Calculations with PBE+D3(BJ) in GPAW 26.7.0 gave the distance to the site's neighbours, change in volume per atom and substitution energy shown here. The table contains 12 bismuth-doped crystals.

```
crystal,crystal structure,defect,mean distance to neighbours (Å),change in volume (%),substitution energy (eV)
TiS2,CdI2 type,"Bi-doped, cell of 27 atoms",2.658,4.49,4.5
GaSe,R3m,"Bi-doped, cell of 28 atoms",2.677,1.33,2.0
NbS2,P6_3/mmc,"Bi-doped, cell of 24 atoms",2.689,4.77,4.6
NbW3Se8,Pmm2,"Bi-doped, cell of 24 atoms",2.768,4.86,4.4
W2Mo2Se5S3,P3m1,"Bi-doped, cell of 36 atoms",2.791,3.12,5.1
WMoTe4,Pm,"Bi-doped, cell of 24 atoms",2.849,-0.39,0.9
W3MoTe4Se4,Pmm2,"Bi-doped, cell of 24 atoms",2.865,0.26,1.5
NbWTeSe3,P3m1,"Bi-doped, cell of 24 atoms",2.958,2.84,3.5
Te,P3_121,"Bi-doped, +1.2% biaxial strain in the (0001) plane, cell of 27 atoms",2.982,-0.70,-0.2
Hf2Se3S,P3m1,"Bi-doped, cell of 24 atoms",2.987,2.21,3.4
GaCuSb2Te5,P3m1,"Bi-doped, cell of 36 atoms",3.016,0.11,0.3
Sn2SeS3,P2/m,"Bi-doped, cell of 24 atoms",3.044,1.54,1.4
```

Bi-doped NbW3Se8 has the largest change in volume per atom, with 4.86 %. Bi-doped Te has the smallest, with -0.70 %. The change in volume per atom mostly rises with the substitution energy. Crystals with a higher substitution energy usually show a larger change in volume per atom. Bi-doped W2Mo2Se5S3 and Bi-doped NbW3Se8 form an exception. The substitution energy of Bi-doped W2Mo2Se5S3 is 5.1 eV, against 4.4 eV for Bi-doped NbW3Se8. The change in volume per atom of Bi-doped W2Mo2Se5S3 is 3.12 %, which is smaller than the 4.86 % of Bi-doped NbW3Se8. For the 3 crystals that contain niobium, the change in volume per atom averages 4.16 %. For all others it averages 1.33 %.

All defects are neutral. Their energies refer to atoms exchanged with the pure elements.